Crystals that contain oxygen compared by mean nearest-neighbour distance, effective electron mass and band gap

Below are 11 crystals that contain oxygen. For each, mean nearest-neighbour distance, effective electron mass and band gap were computed with r2SCAN in VASP.

| crystal | structure | mean nearest-neighbour distance (Å) | electron mass (mₑ) | band gap (eV) |
|---|---|---|---|---|
| Sr2I2O | Cmmm | 2.906 | 0.6 | 2.91 |
| Ba2CdO3 | Pnma | 2.417 | 0.4 | 2.43 |
| K3SbO4 | P-43n | 2.187 | 0.5 | 3.29 |
| BaSrZrTiO6 | F-43m | 2.166 | 0.6 | 2.86 |
| TaTlO3 | Fd-3m | 2.149 | 0.3 | 0.58 |
| Ta2Zn4O9 | P-3c1 | 1.953 | 0.5 | 3.51 |
| SnO2 | Pccn | 1.949 | 0.2 | 1.20 |
| NaLuCo4O8 | F-43m | 1.946 | 1.0 | 1.65 |
| VAlO4 | Cmmm | 1.864 | 0.9 | 0.46 |
| HfWSi2O8 | Imm2 | 1.797 | 1.9 | 0.64 |
| SiO2 | P4_2/mnm | 1.762 | 0.4 | 6.49 |

No crystal in the table exceeds SiO2 in band gap, at 6.49 eV. None falls below VAlO4, at 0.46 eV. In this table the band gap neither rises nor falls with the mean nearest-neighbour distance in any clear way. Compare HfWSi2O8 (mean nearest-neighbour distance 1.797 Å, band gap 0.64 eV) with SiO2 (mean nearest-neighbour distance 1.762 Å, band gap 6.49 eV). The mean nearest-neighbour distance is nearly equal, the band gap is not.